Point defects in crystals that contain silicon: calculated maximum gap near the Fermi level and defect formation energy

Here we present maximum gap near the Fermi level and defect formation energy for 16 point defects in crystals that contain silicon, all calculated with LDA in VASP 6.6.1.

| crystal | crystal structure | defect | max. gap near the Fermi level (eV) | defect formation energy (eV) |
|---|---|---|---|---|
| SiO2 | C222_1 | F interstitial, cell of 37 atoms | 5.22 | 0.0 |
| SiSn3C4 | P-43m | Sn-on-Si antisite, cell of 32 atoms | 1.57 | 1.8 |
| Si2Ge | P3m1 | Si-on-Ge antisite (site 2 of 4), cell of 48 atoms | 0.40 | 0.0 |
| SiGeO4 | Pc | O vacancy (site 1 of 4), cell of 23 atoms | 4.43 | 4.2 |
| Si9Ge3N16 | P1 | Si interstitial, cell of 29 atoms | 1.84 | 5.0 |
| SiC | R3m | C vacancy (site 1 of 5), cell of 39 atoms | 0.71 | 3.5 |
| Mg2SiGeO6 | R3 | Ge-on-Mg antisite (site 2 of 2), cell of 40 atoms | 2.66 | 5.7 |
| SiGe5N8 | I-4 | H interstitial, cell of 29 atoms | 2.39 | 1.7 |
| TiSiN2O | P2_1 | Si-on-Ti antisite, cell of 30 atoms | 2.40 | 0.4 |
| Mg2SiSnN4 | I-4 | N interstitial, cell of 33 atoms | 0.47 | 3.1 |
| Si3N4 | P6_3/m | N vacancy (site 2 of 2), cell of 27 atoms | 1.35 | 3.4 |
| ZrSiO4 | I4_1/amd | O vacancy, cell of 35 atoms | 2.62 | 6.2 |
| MgSiO3 | R-3 | H interstitial, cell of 41 atoms | 5.64 | 4.6 |
| HfSi2GeSn2N8 | Pm | N vacancy (site 5 of 8), cell of 27 atoms | 0.53 | 2.2 |
| La2Si3O9 | P6_3/m | O interstitial, cell of 29 atoms | 4.29 | 0.8 |
| Si2GeN4 | P2_1/m | H interstitial, cell of 29 atoms | 2.48 | 2.5 |

No clear trend links the maximum gap near the Fermi level to the defect formation energy within this table. On average, the maximum gap near the Fermi level is 3.89 eV for the 7 crystals that contain oxygen and 1.30 eV for the others. The H interstitial in MgSiO3 shows the largest maximum gap near the Fermi level in the table, at 5.64 eV, while the Si-on-Ge antisite in Si2Ge shows the smallest, at 0.40 eV.

All defects are treated as neutral, with energies given for exchange of atoms with the pure elements.